Densities computed for crystals of two elements

This table contains calculated values of the densities for 20 crystals of two elements. The calculations were made with PBEsol in the unnamed code. Values of the mean atomic mass derive from the formula rather than from the calculations.

| crystal | structure | density (g/cm³) | mean atomic mass (u) |
|---|---|---|---|
| InPb | I-4m2 | 9.304 | 161.0 |
| Hf6O | P-31c | 13.642 | 155.3 |
| HgTe5 | Pmna | 7.501 | 139.8 |
| TaRu3 | Cu3Au type | 14.039 | 121.0 |
| CoTe2 | Pnnm | 8.297 | 104.7 |
| TaAl | P-3m1 | 10.198 | 104.0 |
| SrRh2 | cubic Laves | 8.804 | 97.8 |
| InCu | R-3m | 8.537 | 89.2 |
| SrY | Cmmm | 3.842 | 88.3 |
| RuGe | P2_13 | 10.242 | 86.8 |
| BeTe | wurtzite | 5.157 | 68.3 |
| CsH | rock salt | 3.636 | 67.0 |
| InN | rock salt | 8.523 | 64.4 |
| Cu2O | Pn-3m | 6.312 | 47.7 |
| Fe3C | R-3c | 7.796 | 44.9 |
| MnS | rock salt | 4.785 | 43.5 |
| Ni2C | I4/mcm | 8.478 | 43.1 |
| Si2Ge | C2/m | 3.420 | 42.9 |
| Sc2O3 | Pnma | 4.519 | 27.6 |
| MgAl5 | C2/m | 2.581 | 26.5 |

Among the crystals listed, the density is highest for TaRu3 at 14.039 g/cm³ and lowest for MgAl5 at 2.581 g/cm³. The mean atomic mass mostly increases along with the density. Ni2C does not follow this tendency. Compared with SrY, it has the higher density (8.478 g/cm³ against 3.842 g/cm³), but the lower mean atomic mass (43.1 u against 88.3 u). Although the atoms of SrY are heavier on average than those of Ni2C, its density is lower. The atoms of SrY take up more room: 38.143 Å³ per atom, against 8.448 Å³.